Here 7 crystals that contain bismuth are listed with Fermi velocity, density and mean nearest-neighbour distance. These values were calculated in VASP with r2SCAN. The mean atomic mass is taken from the formula, not from the calculations.

| crystal | mean Fermi velocity (×10⁵ m/s) | mean atomic mass (u) | density (g/cm³) | mean nearest-neighbour distance (Å) |
|---|---|---|---|---|
| NaBiTe2 (P4/mmm) | 3.33 | 121.8 | 6.37 | 3.106 |
| Ag2AuBi (F-43m) | 6.52 | 155.4 | 12.45 | 2.998 |
| AuBiTeSe (R3m) | 6.97 | 153.1 | 9.62 | 2.918 |
| CuAu2Bi (Heusler) | 8.51 | 166.6 | 14.21 | 2.935 |
| AgBi2 (P6/mmm) | 9.60 | 175.3 | 10.29 | 3.197 |
| SnBi (R-3m) | 12.38 | 163.8 | 9.20 | 3.446 |
| AuBi2 (fluorite) | 13.23 | 205.0 | 11.77 | 3.042 |

At 13.23 ×10⁵ m/s, AuBi2 has the highest Fermi velocity in the table. At the other end stands NaBiTe2, with 3.33 ×10⁵ m/s. Where the mean atomic mass is higher, the Fermi velocity is usually higher too. The tendency fails for Ag2AuBi and AuBiTeSe. The mean atomic mass is 155.4 u for Ag2AuBi and 153.1 u for AuBiTeSe. The Fermi velocity is 6.52 ×10⁵ m/s for Ag2AuBi and 6.97 ×10⁵ m/s for AuBiTeSe, so that of Ag2AuBi is lower.